**Calculated Young's modulus, transverse speed of sound, mean nearest-neighbour distance and bulk modulus of crystals that contain oxygen**

Here you find 9 crystals that contain oxygen with their Young's modulus, transverse speed of sound, mean nearest-neighbour distance and bulk modulus, each calculated with MACE-MPA-0+D3(BJ) in MACE 0.3.16.

| crystal | structure | Young's modulus (GPa) | transverse speed of sound (km/s) | mean nearest-neighbour distance (Å) | bulk modulus (GPa) |
|---|---|---|---|---|---|
| BaSrZrTiO6 | F-43m | 237.09 | 4.09 | 2.1715 | 164 |
| Zr3GeO8 | C2/m | 225.52 | 4.01 | 1.9956 | 188 |
| Li4Ta3NbO12 | R3 | 204.27 | 3.53 | 1.9383 | 124 |
| GeTeO4 | Cmmm | 161.06 | 3.14 | 1.9625 | 175 |
| ScAlBi2O6 | R3 | 150.44 | 2.75 | 2.0274 | 112 |
| ScInO3 | Pmn2_1 | 142.65 | 2.94 | 2.1520 | 158 |
| GdGa3O6 | Cm | 114.69 | 2.61 | 1.9105 | 128 |
| CaZn3O4 | Amm2 | 63.83 | 2.21 | 2.0146 | 111 |
| La4C4SO3 | Cm | 52.03 | 1.94 | 2.0236 | 75 |

As the transverse speed of sound rises, the Young's modulus tends to rise too. Compare ScInO3 and ScAlBi2O6: the transverse speed of sound is 2.94 km/s for ScInO3 and 2.75 km/s for ScAlBi2O6, while the Young's modulus is 142.65 GPa and 150.44 GPa. So ScInO3 has the higher transverse speed of sound but a lower Young's modulus.